Calculated minimum direct gap and effective electron mass of crystals of space group P4/mmm

Below are the minimum direct gap and effective electron mass of 9 crystals of space group P4/mmm. They were calculated, not measured. The method was PBE, and the program was SIESTA. The geometries come from a prior relaxation with PBEsol. Mean atomic masses come from the formulas alone. No calculation was needed for them. Calculations of this kind leave open whether each crystal can be made. Some of the crystals exist only on paper.

```
crystal     minimum direct gap (eV)  mean atomic mass (u)  electron mass (mₑ)
NbInPb2O6                      1.64                    72                0.43
Ba3ZrHf2O9                     3.50                    67                0.50
Ba2ZrHfO6                      3.47                    64                0.49
Sr2HfTiO6                      2.56                    50                0.62
La2YAlO6                       1.80                    49                0.66
Ca2ZrHfO6                      3.73                    45                0.50
La2ScAlO6                      2.95                    45                0.59
SrHfAl2O6                      2.83                    42                0.56
SrTiAl2O6                      0.89                    29                0.89
```

The table shows a tendency. A larger effective electron mass usually comes with a lower mean atomic mass. La2YAlO6 does not fit this pattern when set beside SrHfAl2O6. Its effective electron mass is larger, 0.66 mₑ against 0.56 mₑ. Its mean atomic mass is higher, 49 u against 42 u.

A further exception involves Sr2HfTiO6 and Ca2ZrHfO6. The effective electron mass is 0.62 mₑ for Sr2HfTiO6 and 0.50 mₑ for Ca2ZrHfO6. So Sr2HfTiO6 has the larger effective electron mass. Its mean atomic mass of 50 u is nevertheless higher than the 45 u of Ca2ZrHfO6. Taken together, the 4 crystals that contain aluminium average 0.68 mₑ in effective electron mass. The remaining crystals average 0.51 mₑ. The effective electron mass ranges from 0.43 mₑ for NbInPb2O6 to 0.89 mₑ for SrTiAl2O6.